For 20 crystals of space group R-3m, the volume per atom and density were obtained from PBE calculations carried out with VASP 6.6.1, and the results are collected in the following table. The mean atomic mass is not a result of the calculations but follows directly from the chemical formula.

```
crystal,mean atomic mass (u),volume per atom (Å³),density (g/cm³)
Al2Si3N,25,14.36,2.9
NaCrO2,27,10.36,4.3
PtTe,161,23.78,11.3
ScIn2Se2,87,27.74,5.2
AsTe2,110,29.19,6.3
Al2H,18,22.91,1.3
NaB3,14,9.85,2.3
ZrRe,139,18.38,12.5
Zr2Cl,73,24.46,4.9
NiSi,43,11.56,6.2
In3S2,82,31.74,4.3
AlBAs2,47,16.65,4.7
Li2AlO2,15,10.48,2.3
CuO,40,9.56,6.9
InSb3,120,27.83,7.2
Li3S2,17,20.19,1.4
AlIn2Sb3,104,28.05,6.1
AlGa3N2,44,16.10,4.5
Sc,45,24.65,3.0
Ba,137,63.26,3.6
```

A higher density is usually accompanied by a higher mean atomic mass in this table. An exception is CuO compared with Ba. Its density is higher: 6.9 g/cm³ versus 3.6 g/cm³. Its mean atomic mass is lower: 40 u versus 137 u. The difference in density between Ba and CuO is explained by the space the atoms occupy. The volume per atom of Ba is 63.26 Å³ against 9.56 Å³, which more than offsets its heavier atoms. Although the density of NiSi (6.2 g/cm³) is close to that of AlIn2Sb3 (6.1 g/cm³), the two differ markedly in mean atomic mass, with 43 u and 104 u.

Calculations with PBE usually yield slightly larger volumes than measurement, and correspondingly slightly lower densities.